In this example we look at 12 crystals with the cubic perovskite structure that contain oxygen. For each of them the table gives the net spin moment per atom, formation energy, lattice parameter a and density, all calculated with PBEsol using VASP.

| crystal | net moment per atom (μB) | formation energy (eV/atom) | a (Å) | density (g/cm³) |
|---|---|---|---|---|
| GaCoO3 | 0.265 | −0.7177 | 3.644 | 6.064 |
| GaFeO3 | 0.497 | −0.9398 | 3.680 | 5.783 |
| InCoO3 | 0.294 | −0.9167 | 3.701 | 7.266 |
| YFeO3 | 0.496 | −2.3292 | 3.723 | 6.201 |
| NdFeO3 | 1.195 | −2.3859 | 3.767 | 7.705 |
| SmCuO3 | 0.981 | −1.8442 | 3.770 | 8.119 |
| NdCuO3 | 0.565 | −1.9685 | 3.772 | 7.913 |
| YCrO3 | 0.595 | −2.6263 | 3.774 | 5.837 |
| SmVO3 | 1.130 | −2.9505 | 3.799 | 7.548 |
| NdVO3 | 0.711 | −2.9880 | 3.804 | 7.334 |
| LaFeO3 | 0.543 | −2.4984 | 3.808 | 7.303 |
| SmAuO3 | 1.094 | −1.2903 | 4.056 | 9.838 |

Reading down the column, we find that the net spin moment per atom is largest for NdFeO3, at 1.195 μB, and smallest for GaCoO3, at 0.265 μB. There is a clear trend between the density and the net spin moment per atom. On the whole, the crystals with a higher density also show a larger net spin moment per atom. Not every pair follows the trend, however. InCoO3 has a higher density than YCrO3, with 7.266 g/cm³ compared with 5.837 g/cm³, but its net spin moment per atom of 0.294 μB is smaller than the 0.595 μB of YCrO3.